## Calculated densities of crystals that contain titanium

The densities given below for 8 crystals that contain titanium were obtained from PBE+D3(BJ) calculations performed with VASP. The mean atomic mass requires no calculation, being determined by the composition of each crystal.

<table>
<tr><th>crystal</th><th>structure</th><th>density (g/cm³)</th><th>mean atomic mass (u)</th></tr>
<tr><td>TiSn</td><td>rock salt</td><td>6.6</td><td>83.29</td></tr>
<tr><td>TiPd</td><td>CsCl type</td><td>8.4</td><td>77.14</td></tr>
<tr><td>TiSe</td><td>CsCl type</td><td>6.7</td><td>63.42</td></tr>
<tr><td>TiAs</td><td>P6_3/mmc</td><td>6.1</td><td>61.39</td></tr>
<tr><td>BaTiO3</td><td>Amm2</td><td>5.9</td><td>46.64</td></tr>
<tr><td>BaTiO3</td><td>cubic perovskite</td><td>5.9</td><td>46.64</td></tr>
<tr><td>TiAl</td><td>P4/mmm</td><td>4.0</td><td>37.42</td></tr>
<tr><td>TiC</td><td>WC type</td><td>4.7</td><td>29.94</td></tr>
</table>

The density ranges from 4.0 g/cm³ for TiAl to 8.4 g/cm³ for TiPd. The density and the mean atomic mass are positively correlated in this set, in that a higher density usually goes together with a higher mean atomic mass. The trend does not hold for TiPd and TiSn. The density is higher for TiPd (8.4 g/cm³) than for TiSn (6.6 g/cm³), but the mean atomic mass of TiPd, 77.14 u, is lower than the 83.29 u of TiSn. The volume per atom is 21.1 Å³ for TiSn and 15.3 Å³ for TiPd. This difference outweighs the heavier atoms of TiSn, which is why TiSn is the less dense crystal, density being the ratio of mean atomic mass to volume per atom.